Computed density and volume per atom for crystals of space group Pmma

The table below lists the density and volume per atom of 9 crystals of space group Pmma, as calculated with r2SCAN in the unnamed code. The values of mean atomic mass were taken from the formulas and are not outputs of the calculations.

| crystal | density (g/cm³) | volume per atom (Å³) | mean atomic mass (u) |
|---|---|---|---|
| AuTe2I | 7.52 | 31.964 | 144.77 |
| ZrHfSiGe | 8.31 | 18.509 | 92.61 |
| InCu3O2 | 6.05 | 15.439 | 56.24 |
| LaZrNO2 | 6.35 | 14.438 | 55.23 |
| LaHfNO2 | 8.55 | 14.120 | 72.68 |
| ZnCu | 8.60 | 12.451 | 64.46 |
| BaSrTi2O6 | 5.61 | 12.336 | 41.67 |
| LaTiNO2 | 6.29 | 12.293 | 46.56 |
| FeNi | 8.44 | 11.269 | 57.27 |

At 8.60 g/cm³, the density of ZnCu is the highest in this set. That of BaSrTi2O6, at 5.61 g/cm³, is the lowest. As a rule, though not without exceptions, the crystals with the higher mean atomic mass are also those with the higher density. One exception is AuTe2I, compared with ZnCu. Although the mean atomic mass of AuTe2I is higher (144.77 u against 64.46 u), its density (7.52 g/cm³) is lower than that of ZnCu (8.60 g/cm³). The atoms of AuTe2I take up more room than those of ZnCu, at 31.964 Å³ per atom compared with 12.451 Å³. This is why AuTe2I is the less dense of the two even though its atoms are heavier. A monotonic increase in density is seen down the group in the series LaTiNO2 6.29 g/cm³, LaZrNO2 6.35 g/cm³, LaHfNO2 8.55 g/cm³.